# Comparison of distance to the site's neighbours and change in volume per atom across point defects in crystals that contain sulfur

The table below lists the distance to the site's neighbours and change in volume per atom of 11 point defects in crystals that contain sulfur, all calculated with optB88-vdW in CP2K.

| crystal | crystal structure | defect | mean distance to neighbours (Å) | change in volume (%) |
|---|---|---|---|---|
| ReMo3S8 | Imm2 | 12.5% Sb | 2.78 | 5.77 |
| TaMoS4 | P-6m2 | 25% As | 2.81 | 1.53 |
| TaS2 | P6_3/mmc | Cl-doped, cell of 24 atoms | 2.60 | 0.34 |
| BaAu2SnS4 | C222_1 | Bi-doped, cell of 32 atoms | 2.72 | 0.31 |
| K2SnAs2S6 | P-3 | Cd-doped, cell of 33 atoms | 2.59 | 0.27 |
| Nb2WMoS8 | Pmm2 | Ta-doped, cell of 24 atoms | 2.46 | 0.06 |
| WMoSe3S | P3m1 | Br-doped, cell of 36 atoms | 2.68 | -0.17 |
| MoS2 | P6_3/mmc | 12.5% Nb, +1% biaxial strain in the (0001) plane | 2.45 | -1.01 |
| Mo2SeS3 | P3m1 | P-doped, cell of 24 atoms | 2.43 | -1.23 |
| HfS2 | CdI2 type | 8.33% N, +3% biaxial strain in the (0001) plane | 2.06 | -2.78 |
| Pt4Se7S | Pm | 14.3% As | 2.55 | -3.73 |

- The distance to the site's neighbours is largest for TaMoS4 with 25% As and smallest for HfS2 with 8.33% N, at 2.81 Å and 2.06 Å respectively.
- On the whole, crystals with a larger change in volume per atom also have a larger distance to the site's neighbours, though the trend is not strict.
- Comparing Cd-doped K2SnAs2S6 and Br-doped WMoSe3S shows an exception. The change in volume per atom is larger for Cd-doped K2SnAs2S6 (0.27 %) than for Br-doped WMoSe3S (-0.17 %). The distance to the site's neighbours, however, is smaller for Cd-doped K2SnAs2S6 (2.59 Å) than for Br-doped WMoSe3S (2.68 Å).